## Point defects in crystals that contain magnesium: maximum atomic spin moment and maximum gap near the Fermi level

Scope: 14 point defects in crystals that contain magnesium. Quantities: maximum atomic spin moment and maximum gap near the Fermi level. All were calculated with HSE06 in VASP. Geometry relaxation was done with a different method, r2SCAN, before these calculations.

| crystal | crystal structure | defect | max. spin moment of an atom (μB) | max. gap near the Fermi level (eV) |
|---|---|---|---|---|
| MgGeP2 | I-42d | 6.25% Ag | 0.12 | 1.42 |
| MgZn5O6 | C222 | Cu-doped, cell of 24 atoms | 0.77 | 2.68 |
| MgO2 | Pa-3 | 12.5% B | 0.29 | 2.04 |
| MgIn2O4 | spinel | In vacancy, cell of 27 atoms | 0.44 | 1.50 |
| MgZnSnO4 | Imma | Mg-on-Sn antisite, cell of 28 atoms | 0.42 | 2.45 |
| Mg2SiSnO6 | R3 | Al-doped, cell of 40 atoms | 0.07 | 5.13 |
| MgTi2O5 | Cmcm | Cu-doped, cell of 48 atoms | 0.77 | 3.73 |
| MgTiO3 | – | Ti-on-Mg antisite, sheet, cell of 30 atoms | 0.88 | 2.26 |
| MgCu2SiS4 | Pmn2_1 | Sb-doped, cell of 32 atoms | 0.17 | 1.26 |
| Mg3Zn5S8 | Pm | Zn vacancy (site 5 of 5), cell of 31 atoms | 0.36 | 2.59 |
| La2MgGeO6 | R-3 | In-doped, cell of 40 atoms | 0.08 | 5.75 |
| MgCdSe2 | P3m1 | Mg vacancy, cell of 35 atoms | 0.25 | 1.93 |
| MgHgSe2 | P3m1 | Au-doped, cell of 36 atoms | 0.13 | 0.68 |
| MgZnO2 | Pm | Zn vacancy (site 2 of 3), cell of 23 atoms | 0.53 | 2.07 |

- The Ti-on-Mg antisite in MgTiO3 has the largest maximum atomic spin moment in the table, at 0.88 μB. Al-doped Mg2SiSnO6 has the smallest, at 0.07 μB.
- In this table the maximum atomic spin moment and the maximum gap near the Fermi level show no clear relation.
- For crystals that contain oxygen (9 of them), the average maximum atomic spin moment is 0.47 μB. For the others it is 0.21 μB.